For 12 films that contain arsenic, r2SCAN calculations in VASP yield the ionisation energy, electron affinity and minimum direct gap shown in the table. These calculations use structures previously relaxed with PBEsol.

```
crystal,crystal structure,film,ionisation energy (eV),electron affinity (eV),minimum direct gap (eV)
Ga3AsP2(11-20),P3m1,5.8 Å,5.46,4.94,0.8
GaIn2As3(010),Cc,6.3 Å,5.18,4.65,1.0
Al3AsP2(11-20),P3m1,9.8 Å,5.83,4.64,1.3
GaIn4As5(11-20),R3m,6.4 Å,5.14,4.52,1.0
Al5As4P(100),I-4,17.8 Å,4.94,4.43,0.8
Al4GaAs5(100),I-4,9.0 Å,5.08,4.38,0.7
AlInAsP(11-20),R3m,8.2 Å,5.58,4.00,1.9
In2AsN(11-20),R3m,3.9 Å,5.44,3.82,1.8
GaInAsP(11-20),P3m1,8.1 Å,5.50,3.72,1.9
Al5As2P3(11-20),R3m,3.9 Å,6.13,3.69,2.5
BaZn2As2(101),I4/mmm,3.9 Å,4.12,3.24,0.9
K4ZnAs2(11-20),R-3m,11.4 Å,2.86,2.00,0.9
```

A higher ionisation energy usually goes with a larger minimum direct gap in this set. The trend fails for Ga3AsP2(11-20) against GaIn4As5(11-20): Ga3AsP2(11-20) leads in ionisation energy (5.46 eV against 5.14 eV), but its minimum direct gap is smaller (0.8 eV against 1.0 eV). Another exception involves Al4GaAs5(100) and K4ZnAs2(11-20). Al4GaAs5(100) shows the higher ionisation energy, 5.08 eV versus 2.86 eV, but its minimum direct gap of 0.7 eV is smaller than the 0.9 eV of K4ZnAs2(11-20). Al5As2P3(11-20) has the largest minimum direct gap in the table, at 2.5 eV, and Al4GaAs5(100) the smallest, at 0.7 eV.